Below are the Young's modulus and elastic constant C44 of 18 crystals of two elements. All values were calculated with GFN1-xTB using tblite.

```
crystal             Young's modulus (GPa)  C44 (GPa)
WS2 (R3m)                              96         14
Si2Ge (P-3m1)                         106         37
TiC (zinc blende)                     116         43
SiSn2 (P3m1)                           50         18
AlPd7 (Fm-3m)                          60         32
BP (wurtzite)                         321        114
Ge7Sn5 (P3)                            65         21
BP (R-3m)                             299        114
Si9Sn (I-4m2)                         104         47
SiGe (P6_3mc)                          95         29
BAs (zinc blende)                     304        154
SiC4 (R-3m)                           589        214
BeSe (zinc blende)                    165         88
TiS2 (Fd-3m)                           46         24
AlAs (Pa-3)                            91         35
SiC7 (P3m1)                           753        259
Si2Sn (I-4m2)                          78         35
Ge7C (P-43m)                           95         41
```

The table shows a tendency for a higher elastic constant C44 to go along with a higher Young's modulus. Not every pair follows this. For AlPd7, the elastic constant C44 is higher than for WS2 (32 GPa against 14 GPa), but the Young's modulus is lower (60 GPa against 96 GPa).